This brief covers 9 carbon vacancies. Their defect formation energy, outward shift of the neighbours and maximum shift of a host atom were calculated with PET-MAD-S 1.6, run in UPET 0.3.1.

\begin{tabular}{lrrrrr}
\hline
crystal & crystal structure & defect & defect formation energy (eV) & mean outward shift of neighbours (Å) & max. shift of a host atom (Å) \\
\hline
TiC & rock salt & C vacancy, cell of 31 atoms & -1.429 & 0.12 & 0.12 \\
Hf2Ta3C5 & C2/m & C vacancy (site 1 of 3), cell of 29 atoms & 1.049 & 0.08 & 0.13 \\
SiC & P3m1 & C vacancy (site 2 of 5), cell of 39 atoms & 3.853 & 0.03 & 0.04 \\
Si5Ge2C3 & P3m1 & C vacancy (site 2 of 3), cell of 29 atoms & -0.778 & -0.26 & 1.41 \\
Si6GeSnC6 & R3m & C vacancy (site 5 of 6), cell of 41 atoms & 3.430 & 0.14 & 0.36 \\
Si3GeSnC3 & P3m1 & C vacancy (site 1 of 3), −1.5\% biaxial strain in the (0001) plane, cell of 31 atoms & 0.020 & -0.27 & 1.31 \\
TaSiC2 & P3m1 & C vacancy (site 6 of 6), cell of 35 atoms & 1.636 & -0.13 & 0.15 \\
HfTaNbC3 & Imm2 & C vacancy (site 3 of 3), cell of 29 atoms & 0.994 & 0.08 & 0.13 \\
LiC6 & P6/mmm & C vacancy, −3\% biaxial strain in the (0001) plane, cell of 41 atoms & 4.688 & 0.02 & 1.25 \\
\hline
\end{tabular}

Of all the entries, the C vacancy in LiC6 has the highest defect formation energy, at 4.688 eV. The lowest defect formation energy, -1.429 eV, is found for the C vacancy in TiC. The maximum shift of a host atom does not follow the defect formation energy in any clear way here.

The pure elements serve as the reservoir for exchanged atoms, and all defects are neutral.